## Crystals that contain barium: volume per atom, density and band gap

The table lists the volume per atom, density and band gap of 11 crystals that contain barium, calculated with LDA in SIESTA.

<table>
<tr><th>crystal</th><th>volume per atom (Å³)</th><th>density (g/cm³)</th><th>band gap (eV)</th></tr>
<tr><td>BaCa2Ti3O9 (Cmmm)</td><td>11.5</td><td>4.87</td><td>1.766</td></tr>
<tr><td>BaTaO3 (cubic perovskite)</td><td>13.2</td><td>9.22</td><td>0.000</td></tr>
<tr><td>BaSrHf2O6 (P4/mmm)</td><td>13.7</td><td>8.25</td><td>3.545</td></tr>
<tr><td>Ba2Ca2Cu3HgO8 (P4/mmm)</td><td>14.0</td><td>6.48</td><td>0.000</td></tr>
<tr><td>BaNaZr2O6 (P4/mmm)</td><td>14.1</td><td>5.17</td><td>0.000</td></tr>
<tr><td>Ba2YNbO6 (Fm-3m)</td><td>14.5</td><td>6.32</td><td>2.959</td></tr>
<tr><td>Ba2TaBiO6 (I4/m)</td><td>15.3</td><td>8.28</td><td>2.671</td></tr>
<tr><td>BaSrF4 (P4/mmm)</td><td>16.8</td><td>4.95</td><td>6.442</td></tr>
<tr><td>BaGa3Au2 (P-3m1)</td><td>21.2</td><td>9.68</td><td>0.000</td></tr>
<tr><td>BaSi2 (P4_332)</td><td>24.3</td><td>4.40</td><td>0.000</td></tr>
<tr><td>Ba3SrBiSb (Imm2)</td><td>39.6</td><td>5.81</td><td>0.000</td></tr>
</table>

The highest density in the table is that of BaGa3Au2, 9.68 g/cm³, and the lowest is that of BaSi2, 4.40 g/cm³. The values show no clear connection between volume per atom and density. Density is calculated as mean atomic mass over volume per atom. If the mass is given in u and the volume in Å³, multiplying by 1.6605 gives the density in g/cm³.